## The surface energy and density of states near the Fermi level of films that contain tantalum

This table covers 7 films that contain tantalum. Its columns show the surface energy and density of states near the Fermi level. Each value is the result of a calculation with PBEsol, done in GPAW.

```
crystal	crystal structure	film	surface energy (J/m²)	DOS within 0.2 eV of the Fermi level (states/eV per atom)
TaNb2CN2(110)	I4mm	4.4 Å	1.5	0.499
TaNb3AsP3(010)	Cm	8.4 Å	2.9	0.638
TaMo(100)	Cmmm	11.2 Å	3.6	1.167
Ta2SeC(010)	Imm2	8.1 Å	2.3	0.558
TaNbRu2(100)	P2/m	9.0 Å	2.6	0.614
Ta2C(11-20)	R-3m	7.7 Å	3.7	0.832
TiTa2Si3Ge3(001)	C2	13.3 Å	2.4	0.616
```

The surface energy ranges from 1.5 J/m² for TaNb2CN2(110) up to 3.7 J/m² for Ta2C(11-20). As a rule, the surface energy goes up with the density of states near the Fermi level. It is a tendency, not a law. Not every crystal fits. TaMo(100) has a higher density of states near the Fermi level than Ta2C(11-20), 1.167 states/eV per atom against 0.832 states/eV per atom. Yet its surface energy is lower, 3.6 J/m² against 3.7 J/m².